For 7 crystals that contain palladium, the Fermi velocity, volume per atom and density were computed with RPBE. The program used was SIESTA 5.4.2. The table summarises the results.

\begin{tabular}{lrrrr}
\hline
crystal & structure & mean Fermi velocity (×10⁵ m/s) & volume per atom (Å³) & density (g/cm³) \\
\hline
PdPt3 & Cu3Au type & 2.967 & 15.8 & 18.208 \\
Hf2Pd & I4/mmm & 4.147 & 20.0 & 12.793 \\
Co3Pd & Cmmm & 2.663 & 12.5 & 9.403 \\
InCuPd & P3m1 & 8.570 & 17.0 & 9.252 \\
Fe2CoPd & P4/mmm & 3.725 & 13.1 & 8.761 \\
Pd2Si & I4/mmm & 7.030 & 16.1 & 8.289 \\
Li2InPd & F-43m & 8.617 & 17.3 & 5.641 \\
\hline
\end{tabular}

Of the crystals in the table, Li2InPd has the highest Fermi velocity, 8.617 ×10⁵ m/s, and Co3Pd has the lowest, 2.663 ×10⁵ m/s. The table suggests a connection between Fermi velocity and volume per atom. Crystals with a higher Fermi velocity usually show a larger volume per atom as well. The trend does not hold for InCuPd and Hf2Pd. Although the Fermi velocity of InCuPd is higher (8.570 ×10⁵ m/s compared with 4.147 ×10⁵ m/s), its volume per atom of 17.0 Å³ is smaller than the 20.0 Å³ of Hf2Pd.